# Electron affinity, band gap and mean nearest-neighbour distance computed for films that contain cadmium

The electron affinity, band gap and mean nearest-neighbour distance of 10 films that contain cadmium are given in the table. All of them were obtained from calculations with r2SCAN in VASP.

```json
[
  {"crystal": "CdO(110)", "crystal structure": "zinc blende", "film": "9.0 Å", "electron affinity (eV)": 5.041, "band gap (eV)": 0.75, "mean nearest-neighbour distance (Å)": 2.1529},
  {"crystal": "CdF2(111)", "crystal structure": "fluorite", "film": "6.2 Å", "electron affinity (eV)": 4.619, "band gap (eV)": 3.98, "mean nearest-neighbour distance (Å)": 2.3408},
  {"crystal": "CdCl2(001)", "crystal structure": "Pnnm", "film": "7.8 Å", "electron affinity (eV)": 4.603, "band gap (eV)": 3.48, "mean nearest-neighbour distance (Å)": 2.5233},
  {"crystal": "Cd3Se2S(010)", "crystal structure": "Cmc2_1", "film": "7.4 Å", "electron affinity (eV)": 4.212, "band gap (eV)": 1.83, "mean nearest-neighbour distance (Å)": 2.5327},
  {"crystal": "BeCd4Te3Se2(010)", "crystal structure": "Cm", "film": "8.6 Å", "electron affinity (eV)": 3.766, "band gap (eV)": 2.02, "mean nearest-neighbour distance (Å)": 2.5335},
  {"crystal": "MgCdS2(11-20)", "crystal structure": "R-3m", "film": "15.2 Å", "electron affinity (eV)": 3.992, "band gap (eV)": 1.33, "mean nearest-neighbour distance (Å)": 2.5566},
  {"crystal": "CdBiS2Br(100)", "crystal structure": "C2/m", "film": "13.3 Å", "electron affinity (eV)": 4.197, "band gap (eV)": 1.17, "mean nearest-neighbour distance (Å)": 2.5979},
  {"crystal": "ZnCdHgTe3(11-20)", "crystal structure": "P3m1", "film": "6.7 Å", "electron affinity (eV)": 3.785, "band gap (eV)": 1.58, "mean nearest-neighbour distance (Å)": 2.7045},
  {"crystal": "CdTe(11-20)", "crystal structure": "wurtzite", "film": "9.2 Å", "electron affinity (eV)": 3.619, "band gap (eV)": 2.07, "mean nearest-neighbour distance (Å)": 2.7873},
  {"crystal": "CdSb(001)", "crystal structure": "Pbca", "film": "8.5 Å", "electron affinity (eV)": 3.690, "band gap (eV)": 1.04, "mean nearest-neighbour distance (Å)": 2.8062}
]
```

CdSb(001) has the largest mean nearest-neighbour distance in the table, at 2.8062 Å. The smallest mean nearest-neighbour distance belongs to CdO(110), at 2.1529 Å. There is a tendency for a larger electron affinity to go with a smaller mean nearest-neighbour distance. It is a tendency, not a strict rule. An example that does not fit is CdBiS2Br(100), whose electron affinity of 4.197 eV is larger than the 3.766 eV of BeCd4Te3Se2(010), while its mean nearest-neighbour distance, at 2.5979 Å, is larger than the 2.5335 Å of BeCd4Te3Se2(010).